Calculated maximum atomic spin moment, lattice parameter c and mean nearest-neighbour distance are given for 6 crystals of space group P-4m2 that contain ruthenium. The calculations were done with PBEsol in VASP 6.6.1.

```
crystal     max. spin moment of an atom (μB)  c (Å)  mean nearest-neighbour distance (Å)
Ce2FeRuSi2                               0.3  6.620                               2.5640
AlRuN2                                   0.4  5.025                               1.8908
Al2CuPtRu2                               0.5  5.575                               2.4651
Co3Ni3Ru2                                1.2  7.066                               2.4981
FeNi3PtRu3                               2.2  7.206                               2.5305
MnCo2Ni4Ru                               3.1  6.988                               2.4766
```

Of all entries, the maximum atomic spin moment of MnCo2Ni4Ru is largest (3.1 μB). That of Ce2FeRuSi2 is smallest (0.3 μB). A tendency is seen between maximum atomic spin moment and lattice parameter c. Where the maximum atomic spin moment is larger, the lattice parameter c is mostly larger too.

AlRuN2 is an exception. Its maximum atomic spin moment is larger than that of Ce2FeRuSi2 (0.4 μB against 0.3 μB). Yet its lattice parameter c, 5.025 Å, is smaller than that of Ce2FeRuSi2, 6.620 Å. Of these crystals, 3 contain nickel. Their mean maximum atomic spin moment is 2.2 μB. For the others, it is 0.4 μB.

The calculations leave open whether all of these crystals can be made. Some are known only on paper.